Band gap and electron affinity calculated for films with (110) faces

For 6 films with (110) faces, the band gap and electron affinity were calculated with PBEsol using GPAW 26.7.0 with local orbitals, and the results are collected in the table.

```
crystal	crystal structure	film	band gap (eV)	electron affinity (eV)
AgCl(110)	rock salt	3.9 Å	1.7	4.30
HgSe(110)	–	9 Å, Se at the surface	0.6	4.67
MgCdS2(110)	P4/mmm	15.9 Å	0.3	4.67
GeSn(110)	zinc blende	4.3 Å, H-capped	1.6	3.16
HgTe(110)	zinc blende	13.8 Å	0.3	4.44
SiS2(110)	I-42d	13.3 Å	2.4	4.00
```

Across the table, the electron affinity was generally smaller for crystals whose band gap was larger. HgSe(110) did not follow this tendency. Its band gap was larger than that of HgTe(110) (0.6 eV against 0.3 eV), yet its electron affinity was larger, at 4.67 eV against 4.44 eV.